In this exercise we work with 11 crystals of space group P3m1, whose transverse speed of sound, elastic constant C13 and bulk modulus were computed at the PBEsol level in Quantum ESPRESSO 7.5.

```
crystal	transverse speed of sound (km/s)	C13 (GPa)	bulk modulus (GPa)
Si5Sn	3.76	40	79.05
GaAlP2	3.84	42	86.51
Sc2AlGaN4	3.95	124	164.00
MoSi3C4	5.73	88	225.00
AlBPN	6.19	60	170.96
ZnBeSe2	2.73	37	70.77
CaMg2AsP	3.71	29	56.45
InB2N3	4.40	115	230.97
InAlN2	3.73	97	162.48
ScGa2InO6	3.16	106	179.09
Mg3TeSeS	2.13	31	45.24
```

Next, set elastic constant C13 against bulk modulus. On the whole, the crystals with a higher elastic constant C13 are those with a higher bulk modulus. Against the tendency, Sc2AlGaN4 combines a higher elastic constant C13 than MoSi3C4 (124 GPa against 88 GPa) with a bulk modulus that is lower (164.00 GPa against 225.00 GPa).

Another exception appears with InAlN2 and AlBPN: InAlN2 has the higher elastic constant C13 (97 GPa against 60 GPa), yet its bulk modulus is lower than that of AlBPN (162.48 GPa against 170.96 GPa). If only the 3 crystals that contain indium are taken, the mean elastic constant C13 is 106 GPa. Without them it is 56 GPa. Of all entries, Sc2AlGaN4 shows the highest elastic constant C13 (124 GPa), while CaMg2AsP shows the lowest (29 GPa).